Using PET-OMat-S in UPET, we calculated the Debye temperature and elastic constant C12 of 15 crystals that contain gallium, and the results are collected in the table below.

\begin{tabular}{lrrr}
\hline
crystal & structure & elastic Debye temperature (K) & C12 (GPa) \\
\hline
GaIn2Bi3 & I-4m2 & 147.33 & 16 \\
YScGaAu & F-43m & 165.15 & 67 \\
GaPt2 & P-62m & 195.87 & 202 \\
BaZn3Ga & I4mm & 206.98 & 13 \\
Ga2AsP & R-3m & 294.96 & 53 \\
Ga2PtRu & P4/mmm & 301.22 & 161 \\
Ga3BSbP3 & P3m1 & 343.16 & 45 \\
VGaPb2O6 & P4/mmm & 429.60 & 118 \\
AlGa4P4N & R3m & 430.16 & 60 \\
Ga2BAsP2 & I-4m2 & 443.80 & 36 \\
LiGaS2 & R-3m & 464.66 & 42 \\
ScGa5N6 & P-4m2 & 558.49 & 44 \\
Ga2InN3 & P-3m1 & 559.50 & 131 \\
Sc5Ga2N7 & R-3m & 746.25 & 114 \\
Sc3Al4GaN8 & R-3m & 874.06 & 129 \\
\hline
\end{tabular}

In this table, the Debye temperature does not rise or fall in any consistent way with the elastic constant C12.